For 9 single layers that contain oxygen the table gives minimum direct gap and mean nearest-neighbour distance, each value calculated at the PBEsol level with GPAW 26.7.0.

| crystal | minimum direct gap (eV) | mean nearest-neighbour distance (Å) |
|---|---|---|
| ZnTeO4 | 2.41 | 1.8936 |
| CdPb5O6 | 2.33 | 2.2392 |
| ZnSnO2 | 3.29 | 2.0483 |
| CdMoTeO6 | 3.30 | 1.8590 |
| CdMoSeO6 | 3.48 | 1.8039 |
| BaSn3O4 | 1.86 | 2.1862 |
| ZnGeSn2O4 | 2.51 | 2.0107 |
| CdMoSO6 | 3.22 | 1.7436 |
| MgSnO2 | 3.12 | 2.0454 |

Of all the crystals here, the minimum direct gap is largest for CdMoSeO6 (3.48 eV) and smallest for BaSn3O4 (1.86 eV). Looking across the table, a larger mean nearest-neighbour distance tends to come with a smaller minimum direct gap. Compare ZnSnO2 with ZnTeO4. The mean nearest-neighbour distance is larger for ZnSnO2 (2.0483 Å against 1.8936 Å), but the minimum direct gap of ZnSnO2 is larger (3.29 eV against 2.41 eV). Comparing CdMoTeO6 with CdMoSO6 gives another case that breaks the pattern, since CdMoTeO6 has the larger mean nearest-neighbour distance, 1.8590 Å compared with 1.7436 Å, and yet its minimum direct gap of 3.30 eV is larger than the 3.22 eV of CdMoSO6. Averaged over the 3 crystals that contain molybdenum, the minimum direct gap is 3.33 eV. For the remaining ones it is 2.59 eV.